The following table gives calculated values for 6 films with (111) faces that contain cobalt: the surface energy and mean nearest-neighbour distance, obtained with MEAM in LAMMPS 22 Jul 2025.

```
crystal     crystal structure    film  surface energy (J/m²)  mean nearest-neighbour distance (Å)
Al3Co(111)         Cu3Au type  10.9 Å                   1.15                               2.6089
CoCu3(111)         Cu3Au type   4.1 Å                   1.27                               2.4588
CoPt3(111)         Cu3Au type   4.4 Å                   1.83                               2.6022
Co(111)                 Fd-3m   5.6 Å                   1.85                               2.3393
FeCo3(111)         Cu3Au type   4.0 Å                   2.09                               2.4048
TiCo3(111)         Cu3Au type   4.1 Å                   2.26                               2.4082
```

No crystal in the table has a surface energy above that of TiCo3(111), which is 2.26 J/m², and none has one below that of Al3Co(111), which is 1.15 J/m². Crystals with a higher surface energy tend to have a smaller mean nearest-neighbour distance, though not without exception. The trend does not hold for TiCo3(111) and Co(111). Although TiCo3(111) has the higher surface energy, 2.26 J/m² compared with 1.85 J/m², its mean nearest-neighbour distance of 2.4082 Å is larger than that of Co(111), 2.3393 Å.